Using HISS+SOC as implemented in the unnamed code, the minimum direct gaps were calculated for 7 crystals that contain sulfur. The results are shown below. The structures were not relaxed with the same method: that step was done earlier with HSE06. Unlike the other columns, the mean atomic mass comes straight from the formula and not from the calculations.

```
crystal              minimum direct gap (eV)  mean atomic mass (u)
Ag2HgGeSe2S2 (Fmm2)                      1.2                    89
ZnAg2GeSe2S2 (Fmm2)                      1.5                    72
CdAg2GeSe2S2 (Fmm2)                      1.5                    78
Ag2SnSeS2 (Cmc2_1)                       1.6                    80
MgAg2GeSe2S2 (Fmm2)                      1.8                    67
YS2 (C2/m)                               3.6                    51
Mg2ZnSe2S (Cmc2_1)                       3.9                    51
```

- If we order the crystals by mean atomic mass, the minimum direct gap mostly falls along the list.
- Not every pair follows this. Although Ag2SnSeS2 has a higher mean atomic mass than ZnAg2GeSe2S2 (80 u against 72 u), its minimum direct gap is larger (1.6 eV against 1.5 eV).
- Averaged over the 4 crystals that contain germanium, the minimum direct gap is 1.5 eV, against 3.0 eV for the remaining crystals.
- Looking down the minimum direct gap column, the largest value belongs to Mg2ZnSe2S (3.9 eV) and the smallest to Ag2HgGeSe2S2 (1.2 eV).